The density, formation energy and minimum optical phonon frequency of the 9 crystals of space group P-3m1 in the following table are calculated values, obtained with PBE+D3(BJ) as implemented in Quantum ESPRESSO 7.5. The mean atomic mass listed in the table is not a result of the calculations but follows directly from the chemical formula.

```
crystal   density (g/cm³)  formation energy (eV/atom)  min. optical phonon at Γ (cm⁻¹)  mean atomic mass (u)
MgH2O2               2.43                       -1.79                              281                    12
Li2MgO2              2.81                       -2.29                              317                    14
CaH2O2               2.31                       -1.95                              249                    15
MgB2F8               2.45                       -3.04                               27                    18
Ca2NF                3.05                       -2.09                               20                    28
ZnCd2Cl6             3.89                       -1.18                               18                    56
GaInS2               4.34                       -0.63                               22                    62
In2SeS               5.09                       -0.53                               20                    85
CdI2                 5.71                       -0.86                               13                   122
```

At one end of the range stands Li2MgO2, whose minimum optical phonon frequency of 317 cm⁻¹ is the highest in the table, and at the other end CdI2, with 13 cm⁻¹. The mean atomic mass and the minimum optical phonon frequency tend to move in opposite directions: where the mean atomic mass is higher, the minimum optical phonon frequency is mostly lower. This is not without exceptions. GaInS2, whose mean atomic mass of 62 u is higher than that of Ca2NF (28 u), has a minimum optical phonon frequency of 22 cm⁻¹, which is higher than the 20 cm⁻¹ of Ca2NF. Among the 3 crystals that contain oxygen, the minimum optical phonon frequency averages 282 cm⁻¹, whereas the others give a mean of 20 cm⁻¹.